The table below lists minimum optical phonon frequency, elastic constant C11 and shear modulus for 7 crystals that contain bismuth, calculated with PBE in CP2K.

| crystal | structure | min. optical phonon at Γ (cm⁻¹) | C11 (GPa) | shear modulus (GPa) |
|---|---|---|---|---|
| Li3Bi | Fm-3m | 161.3 | 38.8 | 21.22 |
| Al2InBi3 | P3m1 | 22.8 | 62.8 | 18.49 |
| CuAuSnBi | P3m1 | 67.8 | 96.6 | 22.45 |
| Sr6BiAsN2 | Fm-3m | −31.9 | 99.6 | 38.37 |
| LaPtBi | half-Heusler | 87.2 | 134.5 | 34.01 |
| LuPtBi | half-Heusler | 115.4 | 147.6 | 40.72 |
| YNiBi | half-Heusler | 146.3 | 159.9 | 48.25 |

The elastic constant C11 is highest for YNiBi, with 159.9 GPa, and lowest for Li3Bi, with 38.8 GPa. On the whole, the shear modulus rises with the elastic constant C11: where the elastic constant C11 is higher, the shear modulus is mostly higher too. For Al2InBi3 and Li3Bi the order is different: Al2InBi3 has the higher elastic constant C11 (62.8 GPa versus 38.8 GPa), while its shear modulus (18.49 GPa) is lower than that of Li3Bi (21.22 GPa). When the table shows a phonon frequency below zero, it should be read as imaginary. That points to a structure that is not stable as it stands in this form.